**Volume per atom, formation energy and net spin moment per atom computed for crystals of three elements**

The following table gives calculated volume per atom, formation energy and net spin moment per atom for 12 crystals of three elements. The calculations used PBE and were carried out with VASP 6.6.1. Unlike the other columns, the mean atomic mass is obtained from the formula alone.

```
crystal             volume per atom (Å³)  formation energy (eV/atom)  mean atomic mass (u)  net moment per atom (μB)
Mg3Al2Fe4 (P-1)                    14.89                      -0.054                 38.92                     0.832
Mn3FeSi4 (R3)                      11.37                      -0.481                 41.62                     0.367
V2NiP3 (C2/m)                      13.25                      -0.682                 42.25                     0.000
NbCr5B3 (Pmma)                     10.24                      -0.339                 42.81                     0.000
Mn5Zn5B2 (C2)                      12.53                       0.288                 51.93                     0.049
AlNi3Cu (P2_13)                    11.64                      -0.202                 53.32                     0.000
HfAl3Ni12 (P4/mmm)                 11.64                      -0.456                 60.23                     0.122
LuVSi2 (Cmmm)                      16.81                      -0.563                 70.52                     0.069
LaIn2Ni9 (P4/mbm)                  14.01                      -0.207                 74.73                     0.133
Mn6GaBi (P-6m2)                    13.60                       0.227                 76.04                     1.342
MnFePt (Fmm2)                      13.04                      -0.117                101.95                     0.000
BaNiSn4 (Pnma)                     28.55                      -0.297                111.81                     0.000
```

These data do not suggest a clear dependence of the net spin moment per atom on the formation energy.